Maximum zone-centre phonon frequency without LO shift and lattice parameter a for a set of crystals of space group P4mm that contain sulfur

Calculations with SevenNet-l3i5, performed in SevenNet, provide the maximum zone-centre phonon frequency without LO shift and lattice parameter a of the 9 crystals of space group P4mm that contain sulfur gathered in the following table.

| crystal | max. phonon at Γ, no LO shift (cm⁻¹) | a (Å) |
|---|---|---|
| VAlSi2S2 | 409.45 | 3.43 |
| ScVSi2S2 | 331.21 | 3.51 |
| VSi2BiS2 | 325.87 | 3.60 |
| LaCeTa2S2 | 225.42 | 3.90 |
| Sr2Cu2SeSF2 | 293.23 | 4.02 |
| Na2Mg2CS | 476.72 | 4.05 |
| Sr2Li2SeSF2 | 422.90 | 4.06 |
| Sr2Au2SeSF2 | 281.65 | 4.10 |
| Ba3ZrTi2S9 | 413.56 | 4.92 |

In terms of maximum zone-centre phonon frequency without LO shift, the table spans from LaCeTa2S2, at 225.42 cm⁻¹, up to Na2Mg2CS, at 476.72 cm⁻¹. For these crystals, the maximum zone-centre phonon frequency without LO shift and the lattice parameter a appear to vary independently of one another. A similar maximum zone-centre phonon frequency without LO shift does not guarantee a similar lattice parameter a. For VAlSi2S2 and Ba3ZrTi2S9, the maximum zone-centre phonon frequencies without LO shift are 409.45 cm⁻¹ and 413.56 cm⁻¹, while the lattice parameters a are 3.43 Å and 4.92 Å.